Calculated density and volume per atom for crystals of space group P3m1

For 14 crystals of space group P3m1, the density and volume per atom were calculated with r2SCAN+D3(BJ), using VASP. The results are collected in the table that follows. Mean atomic masses follow from the chemical formulas and are therefore not computed quantities.

```
crystal     density (g/cm³)  mean atomic mass (u)  volume per atom (Å³)
ZnAg2SiH8               3.2                    26                  13.6
B5Sb3N8                 4.7                    33                  11.7
Ti2Sn2SeS7              4.1                    53                  21.5
Ge2PbC3                 7.4                    65                  14.4
NbMo3Se3S5              5.6                    65                  19.2
TaNbSb2C4               6.4                    71                  18.4
AlGaSbAs                4.8                    73                  25.5
TaMoSeS3                6.5                    75                  19.3
TiSn2Se5S               5.4                    79                  24.3
WSnSeS3                 6.4                    80                  20.7
SnTeS                   5.6                    93                  27.3
Ta2MoSe4S2              7.3                    93                  21.3
TaReTe2S2               8.6                   114                  22.1
Re4Te3Se5               9.3                   127                  22.7
```

The spread in volume per atom is bounded by B5Sb3N8, at 11.7 Å³, and SnTeS, at 27.3 Å³. A larger volume per atom usually goes along with a higher mean atomic mass, although the pattern is not strict. The tendency does not hold everywhere. For AlGaSbAs, the volume per atom is 25.5 Å³, above the 21.3 Å³ of Ta2MoSe4S2, but the mean atomic mass of AlGaSbAs, 73 u, is lower than that of Ta2MoSe4S2, 93 u. A mean volume per atom of 24.0 Å³ is found for the 3 entries that contain tellurium, compared with 19.1 Å³ for the rest.